### Results for point defects in crystals that contain zirconium: maximum atomic spin moment and maximum gap near the Fermi level

We calculated the maximum atomic spin moment and maximum gap near the Fermi level of 6 point defects in crystals that contain zirconium with PW91, using SIESTA 5.4.2. The results are collected in the table. All calculations started from structures that had been relaxed with PBEsol.

```
crystal       crystal structure                                      defect  max. spin moment of an atom (μB)  max. gap near the Fermi level (eV)
ZrHfTi2O8                 I-4m2  Ti vacancy (site 2 of 2), cell of 35 atoms                              0.72                                1.94
ZrHfO4                     P2_1                                     12.5% N                              0.67                                2.00
Zr3Ti2Pb5O15                 Cm                  Ga-doped, cell of 25 atoms                              0.58                                0.66
ZrHfSi2O8                   I-4                  Cl-doped, cell of 24 atoms                              0.54                                3.84
Zr3HfO8                   P-4m2                                    8.33% La                              0.08                                4.05
ZrS2                          –          S vacancy, sheet, cell of 35 atoms                              0.00                                1.26
```

In this table, the maximum gap near the Fermi level and the maximum atomic spin moment showed no clear relation to each other. The maximum gap near the Fermi level was largest for Zr3HfO8 with 8.33% La (4.05 eV) and smallest for Ga-doped Zr3Ti2Pb5O15 (0.66 eV).